I've put the band gaps of 13 crystals that contain germanium into the table below. The figures come from LDA calculations run in FLEUR. These calculations start from structures relaxed earlier with rev-vdW-DF2. The mean atomic masses come straight from the chemical formulae rather than from the calculations. Bear in mind that LDA generally gives band gaps smaller than those measured.

```
crystal              mean atomic mass (u)  band gap (eV)
Si4Ge3Sn2C3 (P3m1)                   50.3           0.00
SiGe2C (P3m1)                        46.3           0.00
Si2Ge2SnC (P3m1)                     55.4           0.00
SiGe2C (P-6m2)                       46.3           0.00
GeBiSb3Te7 (P3m1)                   128.3           0.15
GeBi2Sb2Te7 (P-3m1)                 135.6           0.22
AlGe2SbSe5 (P3m1)                    76.5           0.30
GeS (Cmcm)                           52.3           0.35
GeBi2Sb2S7 (P-3m1)                   79.9           0.35
Ge4Se3S (Pmm2)                       69.9           0.39
YGe2SbTe5 (P3m1)                    110.4           0.51
GeO (Pmn2_1)                         44.3           1.13
ZrGeCl6 (P-31m)                      47.1           2.35
```

SiGe2C (P3m1) and ZrGeCl6 have almost the same mean atomic mass (46.3 u and 47.1 u), but their band gap differs clearly (0.00 eV against 2.35 eV). As far as this table goes, knowing the mean atomic mass of a crystal tells you little about its band gap. Averaged over the 4 crystals that contain carbon, the band gap is 0.00 eV. For the others it is 0.64 eV.